## Formation energy and density of states near the Fermi level for crystals of space group Pmmm

Here we look at 15 crystals of space group Pmmm. Their formation energy and density of states near the Fermi level were calculated with LDA, using CP2K, and are collected in the table.

| crystal | formation energy (eV/atom) | DOS within 0.2 eV of the Fermi level (states/eV per atom) |
|---|---|---|
| AlIn3P4 | 0.102 | 0.318 |
| AlIn3Sb4 | 0.098 | 0.459 |
| CoNiMo2 | 0.009 | 0.770 |
| AlGaCu | -0.028 | 0.312 |
| Mg2Co3Ni3C2 | -0.086 | 0.542 |
| Cr3GaB4 | -0.408 | 0.554 |
| Ti3MoSi4 | -0.482 | 0.589 |
| ZrAlB4 | -0.506 | 0.153 |
| Cr3AlB4 | -0.509 | 0.465 |
| Ti2SiGe | -0.547 | 0.573 |
| Zr3Ti3In2C2 | -0.626 | 0.714 |
| CsKCa2As2 | -0.676 | 0.318 |
| Sn2BrNF4 | -1.165 | 0.653 |
| Sn2NClF4 | -1.255 | 0.649 |
| Ti4CN3 | -1.958 | 0.374 |

The formation energy ranges from -1.958 eV/atom for Ti4CN3 up to 0.102 eV/atom for AlIn3P4. Comparing the density of states near the Fermi level and the formation energy column, we find no clear trend between them. Averaged over the 3 crystals that contain nitrogen, the formation energy is -1.459 eV/atom, against -0.305 eV/atom for the remaining crystals.